Below are 6 crystals that contain phosphorus. For each one, Quantum ESPRESSO calculations at the rev-vdW-DF2 level give the formation energy, volume per atom and density shown.

```json
[
  {"crystal": "Al3B3PN5", "structure": "Amm2", "formation energy (eV/atom)": -0.62, "volume per atom (Å³)": 12.4, "density (g/cm³)": 2.4},
  {"crystal": "B3PN2", "structure": "Cm", "formation energy (eV/atom)": -0.69, "volume per atom (Å³)": 9.7, "density (g/cm³)": 2.6},
  {"crystal": "Al2PBr", "structure": "P-6m2", "formation energy (eV/atom)": -0.29, "volume per atom (Å³)": 25.9, "density (g/cm³)": 2.6},
  {"crystal": "AlSnPS", "structure": "P3m1", "formation energy (eV/atom)": -0.44, "volume per atom (Å³)": 24.4, "density (g/cm³)": 3.5},
  {"crystal": "In2PBr", "structure": "P-6m2", "formation energy (eV/atom)": -0.22, "volume per atom (Å³)": 36.1, "density (g/cm³)": 3.9},
  {"crystal": "W4PI", "structure": "P4mm", "formation energy (eV/atom)": 0.20, "volume per atom (Å³)": 18.2, "density (g/cm³)": 13.6}
]
```

In2PBr has the largest volume per atom in the table, 36.1 Å³, and B3PN2 has the smallest, 9.7 Å³. As the volume per atom rises, the formation energy tends to rise too. Compare Al2PBr and W4PI: the volume per atom is 25.9 Å³ for Al2PBr and 18.2 Å³ for W4PI, while the formation energy is -0.29 eV/atom and 0.20 eV/atom. So Al2PBr has the larger volume per atom but a lower formation energy.